# Table of point defects in crystals that contain tin with density of states near the Fermi level, change in volume per atom and distance to the site's neighbours

The following table holds density of states near the Fermi level, change in volume per atom and distance to the site's neighbours of 16 point defects in crystals that contain tin, as computed with PBEsol in VASP.

```
crystal    crystal structure                                             defect  DOS within 0.4 eV of the Fermi level (states/eV per atom)  change in volume (%)  mean distance to neighbours (Å)
SnC                     Pnnm                                           6.25% As                                                      0.157                -1.249                            2.092
Cu2AgSn                 Amm2                                             25% As                                                      0.275                -1.318                            2.817
Zn3Ag3Sn2                 Pm  8.33% Al, −0.5% biaxial strain in the (010) plane                                                      0.301                 0.682                            2.853
GeSn                    P3m1                         Sb-doped, cell of 24 atoms                                                      0.182                 0.745                            2.775
Si4GeSn                   Cm                          P-doped, cell of 36 atoms                                                      0.116                -0.212                            2.414
Ag3Sn                   Pmmn                                           12.5% Sb                                                      0.273                 0.410                            2.977
SiGeSn2                 P3m1                         As-doped, cell of 32 atoms                                                      0.174                -0.923                            2.617
SrLiSn              P6_3/mmc                                             25% In                                                      0.300                 1.493                            2.935
CuSnPF                P4/mmm                                           12.5% Ag                                                      0.162                 0.797                            2.351
Sn4As3P                Pm-3m                         Sb-doped, cell of 32 atoms                                                      0.357                 1.407                            2.932
Cu3Ag3Sn2               Pmm2                                             25% In                                                      0.276                -0.494                            2.867
Sn                  P6_3/mmc                                           12.5% Sb                                                      0.346                 2.471                            2.874
Si7Ge3Sn2               P3m1                         Sb-doped, cell of 36 atoms                                                      0.203                -0.034                            2.573
Si5Sn3                  P3m1                                           8.33% Al                                                      0.180                -1.267                            2.463
CdSnP2                   R3m                                           12.5% Te                                                      0.195                 5.116                            2.780
SiGe5Sn4                 R3m                                            6.67% N                                                      0.215                -3.312                            2.182
```

The table shows the distance to the site's neighbours mostly following the density of states near the Fermi level: higher density of states near the Fermi level, larger distance to the site's neighbours. SiGe5Sn4 with 6.67% N and As-doped SiGeSn2 do not fit the tendency. With the higher density of states near the Fermi level (0.215 states/eV per atom against 0.174 states/eV per atom), SiGe5Sn4 with 6.67% N still has the smaller distance to the site's neighbours (2.182 Å against 2.617 Å). Among these crystals, Ag3Sn with 12.5% Sb shows the largest distance to the site's neighbours (2.977 Å), while SnC with 6.25% As shows the smallest (2.092 Å). For the 5 entries that contain silicon, the mean distance to the site's neighbours comes to 2.450 Å. The other entries give 2.750 Å.